### Crystals of space group I-42m: calculated lattice parameter a and shear modulus

Using the unnamed code with PBE, the lattice parameter a and shear modulus were calculated for 12 crystals of space group I-42m, and the table below presents them side by side.

```
crystal,a (Å),shear modulus (GPa)
ZnBe3O4,4.057,107
Be3CoO4,4.051,100
MgBe3O4,4.066,99
Be3CdO4,4.251,79
Be3HgO4,4.283,75
Zr2GeSnO8,5.047,61
CaBe3O4,4.408,57
GaCd2CuS4,5.611,24
NiPb3P4,5.926,20
CdAg2GeSe4,5.973,15
Li2CdGeSe4,5.869,14
Na3BiO4,5.244,14
```

Grouping the table in two, the 6 crystals that contain beryllium reach a mean shear modulus of 86 GPa, and the other crystals one of 25 GPa. On the whole, the lattice parameter a and the shear modulus move in opposite directions: where the lattice parameter a is larger, the shear modulus is mostly lower, with some exceptions. Compare NiPb3P4 with Na3BiO4: NiPb3P4 has the larger lattice parameter a, 5.926 Å against 5.244 Å, while its shear modulus of 20 GPa is higher than the 14 GPa of Na3BiO4.